### Table of distance to the site's neighbours and maximum atomic spin moment for point defects in crystals that contain magnesium

For each of 10 point defects in crystals that contain magnesium the table gives distance to the site's neighbours and maximum atomic spin moment from PBE calculations run in VASP.

| crystal | crystal structure | defect | mean distance to neighbours (Å) | max. spin moment of an atom (μB) |
|---|---|---|---|---|
| MgZn3Cd2O6 | P3m1 | Cu-doped, cell of 36 atoms | 2.03 | 0.58 |
| MgCdO2 | P3m1 | Cu-doped, cell of 36 atoms | 2.06 | 0.58 |
| MgZn5O6 | R3 | Cu-doped, cell of 24 atoms | 2.01 | 0.58 |
| MgZn2CdO4 | Pm | Cu-doped, cell of 32 atoms | 2.01 | 0.57 |
| MgSbF5 | P2_1/c | Ag-doped, cell of 28 atoms | 2.28 | 0.53 |
| Mg2As2O7 | C2/m | 7.14% P | 2.22 | 0.38 |
| MgZnO2 | R-3m | N-doped, cell of 32 atoms | 2.14 | 0.34 |
| Mg4TiN4 | P-43m | 25% C | 2.24 | 0.34 |
| MgTe | wurtzite | Cu-doped, cell of 36 atoms | 2.64 | 0.22 |
| Mg2Al3GaO8 | C2/m | Na-doped, cell of 28 atoms | 2.18 | 0.19 |

Crystals with a larger maximum atomic spin moment tend to have a smaller distance to the site's neighbours. An exception: Ag-doped MgSbF5 has a larger maximum atomic spin moment than Na-doped Mg2Al3GaO8 (0.53 μB against 0.19 μB), yet its distance to the site's neighbours is larger (2.28 Å against 2.18 Å). Averaged over the 3 crystals that contain cadmium, the maximum atomic spin moment is 0.58 μB, against 0.37 μB for the rest.